**Crystals that contain cadmium, calculated mean nearest-neighbour distance and density**

The table below lists the mean nearest-neighbour distance and density of 12 crystals that contain cadmium, as calculated with PET-OMAD-S in UPET.

```
crystal	structure	mean nearest-neighbour distance (Å)	density (g/cm³)
CdSnAs2	I-42d	2.6277	5.6
ZnCd2SeS2	Imm2	2.4530	5.0
Zn6Cd2TeSeS6	Pm	2.3725	4.8
ZnCd2S3	I-4m2	2.4294	4.7
Cd3PbSe4	Pm-3m	2.8779	7.5
Mg6Cd2SeS7	Cm	2.4633	3.0
Cd3TeSe2	Immm	2.8089	7.2
ZnCdHgS3	Cm	2.3919	5.7
ZnCd2Te2Se	Imm2	2.6486	5.8
CaCdO2	P4/mmm	2.3551	5.8
Cd5Hg3Te8	Pm	2.8145	6.6
Mg2CdHg2Te5	C222	2.7983	5.9
```

The largest mean nearest-neighbour distance in the table is found for Cd3PbSe4 (2.8779 Å), the smallest for CaCdO2 (2.3551 Å). As a rule, the crystals with the larger mean nearest-neighbour distance are also those with the higher density. An exception is found in Mg6Cd2SeS7 and CaCdO2: Mg6Cd2SeS7 has the larger mean nearest-neighbour distance of the two (2.4633 Å against 2.3551 Å), yet its density is lower than that of CaCdO2 (3.0 g/cm³ against 5.8 g/cm³). A similar mean nearest-neighbour distance does not imply a similar density: ZnCd2SeS2 and Mg6Cd2SeS7, at 2.4530 Å and 2.4633 Å, have a density of 5.0 g/cm³ and 3.0 g/cm³ respectively.

It cannot be concluded from these calculations that all of the crystals listed can be made, since some exist only on paper.